# Computed maximum gap near the Fermi level and defect formation energy for point defects in crystals that contain tellurium

We tabulate the maximum gap near the Fermi level and defect formation energy for 14 point defects in crystals that contain tellurium. Every entry was calculated. The method is PBE, and the program is Quantum ESPRESSO.

| crystal | crystal structure | defect | max. gap near the Fermi level (eV) | defect formation energy (eV) |
|---|---|---|---|---|
| CaTe | rock salt | Ca interstitial, cell of 33 atoms | 1.688 | 6.4 |
| WTeSe | – | Te-on-Se antisite, sheet, cell of 36 atoms | 1.361 | 0.7 |
| ZnTe | zinc blende | F interstitial, cell of 33 atoms | 1.129 | -1.6 |
| CdPb5TeS5 | Cm | Pb vacancy (site 3 of 5), cell of 23 atoms | 1.127 | 2.7 |
| Zn4Te2SeS | Amm2 | Te vacancy, cell of 31 atoms | 1.063 | 2.9 |
| Sc4Te3Se3 | – | Se-on-Te antisite (3-fold site), sheet, cell of 20 atoms | 0.839 | -0.8 |
| BiSbTe3 | – | Sb-on-Bi antisite, sheet, cell of 20 atoms | 0.722 | 0.3 |
| BiSbTe2Se | – | Sb-on-Bi antisite, sheet, cell of 35 atoms | 0.690 | 0.3 |
| Ge2SnTe3 | Cm | Ge vacancy (site 1 of 2), cell of 23 atoms | 0.546 | 0.5 |
| MgPbTeSe | R3m | Te vacancy, cell of 27 atoms | 0.499 | 1.6 |
| GeSb2Te4 | – | Sb-on-Te antisite (next to 3 Ge and 3 Sb), sheet, cell of 28 atoms | 0.487 | 0.5 |
| Bi2Sb2Te3Se3 | – | Te vacancy (next to 3 Sb), sheet, cell of 19 atoms | 0.473 | 1.2 |
| TeSe2 | P4_32_12 | Te-on-Se antisite, cell of 24 atoms | 0.449 | -0.2 |
| Cd2TeSe | R3m | Te vacancy (site 2 of 2), cell of 31 atoms | 0.293 | 2.3 |

Of all crystals here, the Ca interstitial in CaTe has the largest maximum gap near the Fermi level. Its value is 1.688 eV. The smallest maximum gap near the Fermi level is that of the Te vacancy in Cd2TeSe, at 0.293 eV. Knowing the defect formation energy does not help to predict the maximum gap near the Fermi level for these crystals.